## Calculated minimum direct gap and mean nearest-neighbour distance of crystals that contain aluminium

In this table, 18 crystals that contain aluminium appear with their minimum direct gap and mean nearest-neighbour distance. None of the numbers were measured. All were calculated with PBE+D3 in CP2K 2026.2.

| crystal | structure | minimum direct gap (eV) | mean nearest-neighbour distance (Å) |
|---|---|---|---|
| AlGaInAs3 | Cm | 0.40 | 2.50 |
| Al3In2Sb4As | Imm2 | 0.42 | 2.67 |
| Al2GaSb3 | P3m1 | 0.48 | 2.68 |
| Al4Sb2AsP | Pm | 0.79 | 2.49 |
| Al4SbAs3 | P-43m | 0.82 | 2.51 |
| GaAlAs2 | P-4m2 | 0.94 | 2.47 |
| AlSb | wurtzite | 0.98 | 2.68 |
| Al3Sb2As | I-4m2 | 1.02 | 2.59 |
| AlGa2As2P | I-4m2 | 1.16 | 2.43 |
| CaAlSiH | P3m1 | 1.33 | 2.08 |
| GaAl3As4 | I-42m | 1.44 | 2.47 |
| Al2S3 | C2/m | 1.61 | 2.28 |
| AlGaIn2O6 | R3 | 2.04 | 1.98 |
| Al4C3 | R-3m | 2.07 | 1.96 |
| GaAl3N4 | I-42m | 3.47 | 1.90 |
| LaAlO3 | cubic perovskite | 3.48 | 2.06 |
| LaAlO3 | I4/mcm | 3.53 | 2.04 |
| AlCl3 | C2/m | 5.12 | 2.34 |

Sorting by minimum direct gap brings out a trend: the mean nearest-neighbour distance is mostly smaller where the minimum direct gap is larger, even if not in every case. Not every pair follows this. AlCl3 has a larger minimum direct gap than AlGaIn2O6, 5.12 eV against 2.04 eV, yet its mean nearest-neighbour distance is larger: 2.34 Å against 1.98 Å.